### Calculated density, elastic constant C12 and Poisson's ratio for crystals of space group F-43m

The table lists the density, elastic constant C12 and Poisson's ratio of 14 crystals of space group F-43m, calculated with PBEsol in VASP 6.6.1.

```
crystal     density (g/cm³)  C12 (GPa)  Poisson's ratio
BaSrHfGeO6              7.6        112           0.2494
LiMgPdSb                6.4         76           0.3501
Mg4SiGeO8               4.0        114           0.2428
CaMgAl4O8               3.5        156           0.3340
ZnSO4                   2.3         75           0.4440
RbKPtI6                 5.2         11           0.3136
CsRbPtI6                5.5          9           0.2846
TiAlCuIr               10.0        180           0.3635
TiCu4Ru                 9.1        135           0.3766
LiZnPtSn               10.3        103           0.3769
Na2LiPb                 4.3         17           0.3026
MgAl4HgO8               5.3        155           0.3277
Be5Au                   7.2         55           0.1665
Li2GaPt                 8.6         83           0.3258
```

The table shows no clear relation between elastic constant C12 and density. With elastic constants C12 of 112 GPa and 114 GPa, BaSrHfGeO6 and Mg4SiGeO8 are close in elastic constant C12. Their densities, 7.6 g/cm³ and 4.0 g/cm³, differ clearly.